# Density, density of states near the Fermi level and volume per atom of crystals of space group I4/mmm: calculated values

The table lists the density, density of states near the Fermi level and volume per atom of 9 crystals of space group I4/mmm, calculated with HSE12 in the unnamed plane-wave code.

| crystal | density (g/cm³) | DOS within 0.2 eV of the Fermi level (states/eV per atom) | volume per atom (Å³) |
|---|---|---|---|
| Ni8W | 11.1 | 0.42 | 10.84 |
| AlCu7 | 8.0 | 0.19 | 12.23 |
| Cu8W | 10.2 | 0.32 | 12.55 |
| InNi2Cu | 9.5 | 0.21 | 12.99 |
| AlRu7 | 11.4 | 0.64 | 13.36 |
| Ru8W | 13.6 | 0.78 | 13.47 |
| AlIr7 | 20.5 | 0.46 | 13.89 |
| AlPd7 | 10.9 | 0.58 | 14.69 |
| InCuPd2 | 10.6 | 0.19 | 15.34 |

Across the table, the density and the density of states near the Fermi level mostly increased together. The comparison of AlIr7 with AlRu7 ran counter to this: a density of 20.5 g/cm³ against 11.4 g/cm³ came with a density of states near the Fermi level of 0.46 states/eV per atom against 0.64 states/eV per atom, so the density of states near the Fermi level of AlIr7 was lower.